## Net spin moment per atom and band gap of crystals that contain oxygen

The table covers 8 crystals that contain oxygen. Each row gives net spin moment per atom and band gap as calculated with SCAN, using VASP 6.6.1. Before these calculations, r2SCAN serves to relax the crystal structures.

```
crystal     structure  net moment per atom (μB)  band gap (eV)
MnCO3            R-3c                     0.000          3.392
SrCaRu2O6       I-42m                     0.026          0.000
Hf2TiVO8         Pmm2                     0.083          0.000
Sr2VO4         I4/mmm                     0.143          0.000
HfTi2MoO8        C2/m                     0.167          0.000
Mg3FeSi2O8     Pmc2_1                     0.286          1.367
CrBO3            R-3c                     0.600          2.701
Sr2Mn2O5         Pbam                     0.889          0.248
```

The crystals that contain strontium (3 of them) have a mean band gap of 0.083 eV, the others one of 1.492 eV. The net spin moment per atom tells you little about the band gap here. The two show no clear link in this table.